Longitudinal speed of sound, Poisson's ratio and elastic constant C11 computed for crystals of space group I-4m2 that contain phosphorus

Calculated values of longitudinal speed of sound, Poisson's ratio and elastic constant C11 for 13 crystals of space group I-4m2 that contain phosphorus follow. Method: PET-OMAD-S, program: UPET.

| crystal | longitudinal speed of sound (km/s) | Poisson's ratio | C11 (GPa) |
|---|---|---|---|
| In2BBi2P | 3.37 | 0.342 | 73.76 |
| Al3Sb2P | 5.18 | 0.278 | 109.67 |
| Al2InSbP2 | 5.21 | 0.292 | 113.60 |
| GaIn4P5 | 4.88 | 0.292 | 116.99 |
| Al2In3P5 | 5.47 | 0.294 | 126.07 |
| AlGa2As2P | 5.20 | 0.272 | 127.74 |
| Ga2InP3 | 5.24 | 0.284 | 129.30 |
| Al3As2P | 6.09 | 0.279 | 130.17 |
| Al5As2P3 | 6.66 | 0.279 | 138.55 |
| Al2GaAsP2 | 6.18 | 0.274 | 140.05 |
| Al2GaP3 | 6.87 | 0.274 | 148.24 |
| Ga2BP3 | 6.79 | 0.250 | 190.03 |
| InB2P3 | 6.92 | 0.274 | 190.96 |

The elastic constant C11 ranges from 73.76 GPa for In2BBi2P to 190.96 GPa for InB2P3. A higher elastic constant C11 tends to go with a higher longitudinal speed of sound in this set. The trend breaks for GaIn4P5 and Al3Sb2P. Although the elastic constant C11 of GaIn4P5 is higher, at 116.99 GPa against 109.67 GPa, its longitudinal speed of sound of 4.88 km/s is lower than the 5.18 km/s of Al3Sb2P.